### Log entry: maximum atomic spin moment, work function and density of states near the Fermi level of films with (100) faces

Calculated values, LDA in SIESTA: maximum atomic spin moment, work function and density of states near the Fermi level for 10 films with (100) faces, one row per crystal. Before these runs, the structures were relaxed with PBEsol.

| crystal | crystal structure | film | max. spin moment of an atom (μB) | work function (eV) | DOS within 0.2 eV of the Fermi level (states/eV per atom) |
|---|---|---|---|---|---|
| HfVO4(100) | Cmmm | 9.8 Å | 1.16 | 6.42 | 0.33 |
| Co4Pd2Pt(100) | – | 10 Å, Pt at the surface | 1.86 | 5.26 | 1.13 |
| YMnAl(100) | P4/nmm | 8.4 Å | 2.38 | 3.40 | 0.92 |
| Co2Ru(100) | – | 9 Å, Co at the surface | 1.68 | 4.59 | 1.36 |
| CoRh(100) | C2/m | 16.6 Å | 1.77 | 5.28 | 1.52 |
| MnAlGe(100) | P4/nmm | 3.8 Å | 2.74 | 4.51 | 0.87 |
| NiPd(100) | C2/m | 4.3 Å | 0.88 | 5.37 | 1.80 |
| FeCo2Pd2(100) | C2/m | 10.9 Å | 2.89 | 4.97 | 1.09 |
| Co3Pd(100) | Imm2 | 5.1 Å | 1.91 | 4.49 | 1.32 |
| ScVSn2(100) | Pmn2_1 | 4.2 Å | 2.57 | 4.25 | 1.02 |

As a rough rule, a larger work function comes with a smaller maximum atomic spin moment in these crystals. One exception is FeCo2Pd2(100): its work function is larger than that of YMnAl(100) (4.97 eV against 3.40 eV), yet its maximum atomic spin moment is larger (2.89 μB against 2.38 μB). The maximum atomic spin moment runs from 0.88 μB for NiPd(100) up to 2.89 μB for FeCo2Pd2(100).